The table below gives the Fermi velocity and net spin moment per atom of 12 elemental crystals, all calculated with PBEsol in FLEUR MaX-R8.1.

\begin{tabular}{lrrr}
\hline
crystal & structure & mean Fermi velocity (×10⁵ m/s) & net moment per atom (μB) \\
\hline
Tb & hcp & 0.78 & 6.00 \\
Dy & R-3m & 0.32 & 4.70 \\
Dy & hcp & 0.37 & 4.65 \\
Nd & hcp & 0.89 & 4.04 \\
Fe & bcc & 4.16 & 2.13 \\
Pr & hcp & 1.11 & 1.97 \\
Co & P6\_3/mmc & 3.25 & 1.58 \\
Co & hcp & 3.80 & 1.57 \\
Mn & bcc & 2.90 & 0.67 \\
Ni & I4/mmm & 3.17 & 0.58 \\
Ni & bcc & 2.60 & 0.52 \\
Fe & fcc & 3.81 & 0.42 \\
\hline
\end{tabular}

A higher Fermi velocity generally goes with a smaller net spin moment per atom in this table, with some exceptions. One exception is Fe (bcc): its Fermi velocity of 4.16 ×10⁵ m/s is higher than the 2.60 ×10⁵ m/s of Ni (bcc), but its net spin moment per atom, 2.13 μB, is larger than that of Ni (bcc), 0.52 μB.